For 8 crystals with the Heusler structure, the lattice parameter a, shear modulus and elastic constant C12 were calculated with LDA using SIESTA. The results are collected in the following table.

```
crystal   a (Å)  shear modulus (GPa)  C12 (GPa)
Ga2RhRu  5.9472               105.96      160.0
AlRu2W   6.0420                60.30      283.7
LiGa2Co  5.7336                60.20      114.4
MgGaNi2  5.7813                52.02      144.1
LiGa2Ru  5.9456                47.74      128.6
LiAlAu2  6.1429                45.08      114.3
LiIn2Rh  6.3845                43.48      100.9
NaLi2Pb  6.8317                19.01       21.4
```

Crystals with a higher elastic constant C12 tend to have a higher shear modulus as well, although the relation is not strict. The trend does not hold for all pairs. The elastic constant C12 of AlRu2W is higher than that of Ga2RhRu (283.7 GPa against 160.0 GPa), but its shear modulus is lower (60.30 GPa against 105.96 GPa). A comparison of group means shows that the 5 crystals that contain lithium average 43.10 GPa in shear modulus, and the others 72.76 GPa.